Listed here are the net spin moments per atom of 6 crystals that contain cobalt, as obtained from LDA+U calculations run in GPAW 26.7.0. Before these calculations, all structures were relaxed with r2SCAN. Mind that the mean atomic mass is not calculated here. It is fixed by the chemical formula.

```
crystal,structure,net moment per atom (μB),mean atomic mass (u)
MgCoO2,R-3m,0.8,28.8
KCoF3,P4/mmm,0.0,31.0
CoCO3,R-3c,0.6,23.8
Ba2MnCoO6,P-3m1,0.4,48.5
BaCoO3,P6_3/mmc,0.2,48.9
CdCoC2O6,R-3,0.3,29.1
```

There is a tendency for the mean atomic mass to be lower when the net spin moment per atom is larger. The tendency does not hold for MgCoO2 and CoCO3. With 0.8 μB against 0.6 μB, MgCoO2 has the larger net spin moment per atom, but with 28.8 u against 23.8 u, its mean atomic mass is higher. The largest net spin moment per atom in the table belongs to MgCoO2, at 0.8 μB. The smallest belongs to KCoF3, at 0.0 μB.